Using VASP and PBE, I worked out the net spin moment per atom outside the frozen 4f shells, volume per atom and formation energy of 16 crystals of space group P-6. The results are gathered in the table. No calculation lies behind the mean atomic mass. The formula fixes it. Measured volumes are usually slightly smaller than those from PBE, so the densities from PBE are slightly too low.

| crystal | net moment per atom, without frozen 4f (μB) | volume per atom (Å³) | formation energy (eV/atom) | mean atomic mass (u) |
|---|---|---|---|---|
| Dy2Ni12P7 | 0.000 | 12.37 | -0.78 | 59.3 |
| Nd2Ni12As7 | 0.000 | 14.16 | -0.53 | 72.2 |
| DyLuNi12P7 | 0.000 | 12.28 | -0.78 | 59.9 |
| Er2Ni12As7 | 0.000 | 13.73 | -0.53 | 74.4 |
| Pr2Ni12P7 | 0.000 | 12.82 | -0.74 | 57.3 |
| Dy2Co3Cu9Si7 | 0.003 | 13.57 | -0.34 | 60.5 |
| Tm2Fe12P7 | 0.034 | 11.91 | -0.74 | 58.3 |
| Nd2Fe12P7 | 0.046 | 12.39 | -0.67 | 56.0 |
| Dy2Fe3Ni9As7 | 0.126 | 13.91 | -0.51 | 73.6 |
| Li9Tb2Co3As7 | 0.139 | 15.39 | -0.56 | 51.5 |
| Ho2V6Ni6P7 | 0.147 | 13.17 | -0.84 | 57.4 |
| Nd2Co12P7 | 0.253 | 12.33 | -0.76 | 57.7 |
| Pr2Co12P7 | 0.257 | 12.42 | -0.74 | 57.4 |
| Nd2Fe3Cu9P7 | 0.376 | 14.25 | -0.37 | 59.3 |
| Tb2Mn12P7 | 0.758 | 12.83 | -0.71 | 56.9 |
| SmErMn12As7 | 1.327 | 14.74 | -0.37 | 71.5 |

Crystals with a larger volume per atom mostly turn out to have a higher formation energy as well. Li9Tb2Co3As7 and Dy2Co3Cu9Si7 break the pattern. With 15.39 Å³, Li9Tb2Co3As7 has the larger volume per atom (against 13.57 Å³ for Dy2Co3Cu9Si7), while its formation energy of -0.56 eV/atom is lower than the -0.34 eV/atom of Dy2Co3Cu9Si7.